Density of states near the Fermi level, maximum atomic spin moment and degree of spin polarisation near the Fermi level, calculated with AM05 in SIESTA 5.4.2, for 9 crystals that contain iron. Values are below. Structures were relaxed beforehand with a different method, r2SCAN. The mean atomic mass column comes from the formula, not from the calculations.

| crystal | DOS within 0.2 eV of the Fermi level (states/eV per atom) | mean atomic mass (u) | max. spin moment of an atom (μB) | degree of spin polarisation (%) |
|---|---|---|---|---|
| Fe2Co2Pt (R3m) | 1.2 | 85 | 2.76 | 72 |
| Fe2Co2Pd (R3m) | 1.2 | 67 | 2.77 | 74 |
| FeRuBi2O6 (R-3m) | 0.4 | 67 | 3.72 | 93 |
| Al2FeCo4W (R-3m) | 1.0 | 66 | 2.82 | 29 |
| Fe7Co (Im-3m) | 0.7 | 56 | 2.45 | 29 |
| Al2FeCo4Mo (R-3m) | 0.8 | 55 | 2.81 | 0 |
| Sr2HfFeO6 (Fm-3m) | 0.4 | 51 | 1.69 | 100 |
| CrAl2FeCo4 (R-3m) | 0.6 | 50 | 2.75 | 92 |
| LaAl2FeO6 (P4/mmm) | 0.1 | 34 | 3.91 | 86 |

Checked density of states near the Fermi level against maximum atomic spin moment. No clear relation in this set. Largest value of maximum atomic spin moment is for LaAl2FeO6 (3.91 μB). Smallest is for Sr2HfFeO6 (1.69 μB).